Calculated maximum shift of a host atom, gap between filled and empty levels and outward shift of the neighbours for point defects in crystals that contain sulfur

I ran PBEsol calculations in VASP 6.6.1 for 10 point defects in crystals that contain sulfur, and the table collects the resulting maximum shift of a host atom, gap between filled and empty levels and outward shift of the neighbours.

| crystal | crystal structure | defect | max. shift of a host atom (Å) | gap between filled and empty levels (eV) | mean outward shift of neighbours (Å) |
|---|---|---|---|---|---|
| Rb4MoS4 | P-43m | S-on-Mo antisite, cell of 36 atoms | 0.88 | 0.000 | 0.60 |
| ZnS | R3m | S vacancy (site 5 of 5), cell of 29 atoms | 0.52 | 2.046 | -0.26 |
| Ge2SnS3 | P3m1 | Ge vacancy (site 2 of 2), cell of 23 atoms | 0.25 | 0.000 | 0.10 |
| ZnCd6S7 | Cm | Cd vacancy (site 4 of 6), cell of 27 atoms | 0.21 | 0.000 | -0.12 |
| MgZn4SeS4 | R3m | Zn vacancy (site 1 of 4), cell of 29 atoms | 0.19 | 0.000 | -0.17 |
| Pt4TeSe4S3 | P3m1 | Pt-on-Se antisite (site 2 of 2), cell of 36 atoms | 0.18 | 0.202 | -0.07 |
| Zn3BeS4 | R3m | Zn-on-Be antisite, cell of 32 atoms | 0.16 | 2.495 | 0.14 |
| Sb2S3 | – | Sb-on-S antisite (2-fold site), sheet, cell of 30 atoms | 0.12 | 0.154 | -0.04 |
| Cd2SeS | P-4m2 | S-on-Se antisite (site 1 of 2), cell of 24 atoms | 0.09 | 0.678 | -0.08 |
| NbSeS | – | S-on-Se antisite, sheet, cell of 36 atoms | 0.07 | 0.000 | -0.03 |

In this table there is no clear relation between the gap between filled and empty levels and the maximum shift of a host atom. The 4 crystals that contain zinc have a mean gap between filled and empty levels of 1.135 eV, while the rest average 0.172 eV.